SIESTA calculations with vdW-DF provided the volume per atom, formation energy and density of states near the Fermi level of the 9 crystals of three elements in the table.

```
crystal  structure  volume per atom (Å³)  formation energy (eV/atom)  DOS within 0.2 eV of the Fermi level (states/eV per atom)
TaNbW2       F-43m                 17.39                      -0.072                                                      0.732
NbSi2C3       P3m1                 12.19                      -0.046                                                      0.506
NbWS4        P-6m2                 20.46                      -1.174                                                      0.483
TaW2Mo       F-43m                 16.88                      -0.113                                                      0.446
TaW2Mo        Pmmm                 16.92                      -0.111                                                      0.431
WMoO5         Amm2                 13.78                      -2.188                                                      0.330
ZrHf4N5     I4/mmm                 12.17                      -1.913                                                      0.325
Hf4NbN5     I4/mmm                 11.93                      -1.767                                                      0.311
WSi2C3        P3m1                 11.72                       0.063                                                      0.273
```

TaNbW2 has the highest density of states near the Fermi level in the table, 0.732 states/eV per atom. The lowest value, 0.273 states/eV per atom, belongs to WSi2C3. In general, the volume per atom is larger where the density of states near the Fermi level is higher. NbSi2C3 departs from this tendency: its density of states near the Fermi level is higher than that of TaW2Mo (Pmmm) (0.506 states/eV per atom against 0.431 states/eV per atom), yet its volume per atom is smaller (12.19 Å³ against 16.92 Å³). The mean density of states near the Fermi level is 0.536 states/eV per atom for the 3 crystals that contain tantalum and 0.371 states/eV per atom for the rest.